**Band gap and volume per atom for a set of crystals that contain oxygen**

Listed below are 9 crystals that contain oxygen, each with its band gap and volume per atom, all calculated with PBE as implemented in the unnamed plane-wave code.

```
crystal  structure  band gap (eV)  volume per atom (Å³)
SnO2      P4_2/nmc            0.8                  11.9
BaBi2O3     P6/mmm            0.0                  19.4
Na3OF        Pm-3m            2.0                  17.1
BiTe3O        P4mm            0.0                  28.4
MgO           Pmmm            1.3                  12.5
MgO         P6_3mc            3.5                  12.2
Mg5O         P-3m1            0.0                  18.3
ZrO2          Pbcm            3.8                  11.4
Sb2Te4O       R-3m            0.0                  27.3
```

The table shows a broad inverse tendency: where the band gap is larger, the volume per atom is usually smaller. Na3OF departs from this trend. Its band gap is larger than that of SnO2 (2.0 eV against 0.8 eV), yet its volume per atom is larger (17.1 Å³ against 11.9 Å³).

Measured band gaps are usually larger than those obtained with PBE.